Calculated density, mean nearest-neighbour distance and formation energy of crystals that contain chlorine

The table below lists the density, mean nearest-neighbour distance and formation energy of 10 crystals that contain chlorine. All values were calculated with PBE in CP2K.

```
crystal              density (g/cm³)  mean nearest-neighbour distance (Å)  formation energy (eV/atom)
Bi6Sb2AsPCl2O8 (P1)            7.579                               2.3858                     −0.8639
Tl3BrCl2 (P-6m2)               5.847                               3.2947                     −1.0192
Cd2AsCl (P3m1)                 4.412                               2.6620                     −0.4417
Sr2Zr2P3Cl3 (Amm2)             3.667                               2.6848                     −1.4342
Ga7CCl12 (R-3)                 3.387                               2.3982                     −0.6932
Rb4Br3Cl (Pm-3m)               3.037                               3.4810                     −1.8767
LiInPCl (P-6m2)                2.861                               2.4895                     −0.3973
NaClO4 (Cmcm)                  2.276                               1.6585                     −0.4114
K2NaCl3 (P-3m1)                1.971                               3.0461                     −1.9797
LiCl (NiAs type)               1.952                               2.6305                     −1.7483
```

The two ends of the formation energy column are LiInPCl, whose value of −0.3973 eV/atom is the highest, and K2NaCl3, whose value of −1.9797 eV/atom is the lowest. The formation energy mostly runs against the mean nearest-neighbour distance, so that a larger mean nearest-neighbour distance tends to come with a lower formation energy. This does not hold for Tl3BrCl2 and LiCl. Although Tl3BrCl2 has the larger mean nearest-neighbour distance of the two (3.2947 Å against 2.6305 Å), its formation energy is higher, at −1.0192 eV/atom against −1.7483 eV/atom. A further exception concerns Cd2AsCl and Bi6Sb2AsPCl2O8. Cd2AsCl has the larger mean nearest-neighbour distance of the two (2.6620 Å against 2.3858 Å), yet its formation energy of −0.4417 eV/atom is higher than the −0.8639 eV/atom of Bi6Sb2AsPCl2O8. Compare Cd2AsCl and Sr2Zr2P3Cl3: the mean nearest-neighbour distance is nearly equal (2.6620 Å and 2.6848 Å), yet the formation energy differs clearly (−0.4417 eV/atom and −1.4342 eV/atom).

PBE usually gives volumes slightly larger than measured, and so densities slightly too low.